## Values of volume per atom and density for crystals that contain nitrogen

This table contains calculated volume per atom and density for 15 crystals that contain nitrogen. Method: PBE. Code: the unnamed code. Unlike the other columns, the mean atomic mass requires no calculation beyond the formula.

```
crystal      structure  volume per atom (Å³)  mean atomic mass (u)  density (g/cm³)
Sc3Ga5N8          P3m1                  12.8                  37.2             4.82
Co3RuN              C2                  11.1                  58.4             8.76
TaWN2             Imm2                  10.6                  98.2            15.37
Y2Sc3AlN6           C2                  12.2                  35.3             4.79
Sc2InN3          P-3m1                  12.0                  41.1             5.69
YGaIn2N4        I4/mmm                  12.8                  55.5             7.20
HfVCN              R3m                  10.5                  63.9            10.07
ScAlIn2N4         Fmmm                  11.6                  44.7             6.41
Li2Pd2PtSN8       C2/m                  10.9                  40.4             6.14
Al2InN3           P3m1                  12.4                  35.1             4.72
HfW5N6           P-31m                  10.5                  98.5            15.64
NaGe2N3         Cmc2_1                  12.6                  35.0             4.62
ZrNbCrN3          P3m1                  10.6                  46.4             7.29
ZrNbWN3           I4mm                  11.1                  68.3            10.24
AlGaIn2N4           Cm                  13.6                  47.8             5.85
```

The table shows a broad positive relation between density and mean atomic mass: a higher density usually accompanies a higher mean atomic mass. Counter to this, ScAlIn2N4 combines a higher density than AlGaIn2N4 (6.41 g/cm³ against 5.85 g/cm³) with a lower mean atomic mass (44.7 u against 47.8 u). Density is the mean atomic mass divided by the volume per atom. For AlGaIn2N4 the volume per atom is 13.6 Å³, for ScAlIn2N4 it is 11.6 Å³. This difference outweighs the heavier atoms of AlGaIn2N4, so AlGaIn2N4 is the less dense crystal. For the 3 members that contain tungsten, the mean density is 13.75 g/cm³. For all other members it is 6.36 g/cm³.